## Maximum atomic spin moment and maximum gap near the Fermi level of point defects in crystals that contain oxygen

Listed here are 6 point defects in crystals that contain oxygen with their maximum atomic spin moment and maximum gap near the Fermi level, calculated with r2SCAN in the unnamed plane-wave code. Structural relaxation had been done with r2SCAN+rVV10 before these calculations.

```
crystal	crystal structure	defect	max. spin moment of an atom (μB)	max. gap near the Fermi level (eV)
MgO	rock salt	Mg vacancy, cell of 53 atoms	0.20	5.7
CuSiO3	Pmma	Bi-doped, cell of 30 atoms	0.72	1.6
CrO3	Ama2	O vacancy (site 1 of 3), cell of 31 atoms	0.86	1.1
MoO3	P2_1/m	Bi-doped, cell of 32 atoms	0.88	1.2
NiIClO8	R3	N-doped, cell of 33 atoms	1.66	1.2
HgO	P3_221	8.33% Co	2.49	0.4
```

In general, a larger maximum atomic spin moment goes with a smaller maximum gap near the Fermi level, with some exceptions. An exception is N-doped NiIClO8. Its maximum atomic spin moment is larger than that of the O vacancy in CrO3 (1.66 μB against 0.86 μB), but its maximum gap near the Fermi level is larger: 1.2 eV against 1.1 eV.